Here are 13 crystals with the wurtzite structure. The columns show volume per atom, lattice parameter c and density. These are calculated values. The method is PET-OMat-S+D3(BJ), and the program is UPET.

```
crystal,volume per atom (Å³),c (Å),density (g/cm³)
AlSb,29.154,7.13,4.24
CdSe,28.728,7.07,5.53
InP,25.561,6.82,4.74
GaAs,22.956,6.60,5.23
AlAs,22.755,6.56,3.72
GaP,20.201,6.33,4.14
AlP,20.265,6.31,2.37
ZnS,19.478,6.24,4.15
InN,15.750,5.75,6.79
CdO,16.693,5.75,6.39
BP,11.446,5.26,3.03
SiC,10.276,5.03,3.24
BeO,6.893,4.38,3.01
```

The lattice parameter c and the volume per atom tend to rise together. A larger lattice parameter c usually comes with a larger volume per atom. Some crystals may not follow. Not every pair fits. GaP has the larger lattice parameter c, 6.33 Å compared with 6.31 Å for AlP. Its volume per atom, 20.201 Å³, is smaller than the 20.265 Å³ of AlP.